### Band gaps of crystals of four elements

What follows is a table of band gaps for 9 crystals of four elements, computed with HSE06@PBE in GPAW. Before these calculations, the structures were relaxed with PBE, which is a different method from the one used for the values here. Only the mean atomic mass is not a calculated value here. It is taken from the formula of each crystal.

```
crystal           band gap (eV)  mean atomic mass (u)
CsSnPbI5 (Fmmm)           2.403                 136.7
KLuTeSe (Pmm2)            2.499                 105.2
MgPb2SeS2 (P3m1)          0.979                  97.0
Cs4GaB3Se12 (P1)          2.574                  79.1
Ta3NbN4O4 (Cm)            3.337                  63.0
Mg3HgSe2S2 (Cm)           2.361                  61.9
Zn5CdSeS5 (P3m1)          2.184                  56.5
Al2CdGeO6 (R3)            4.188                  33.5
Li4GeCS6 (Cm)             2.258                  25.4
```

Knowing the band gap of a crystal here tells you little about its mean atomic mass.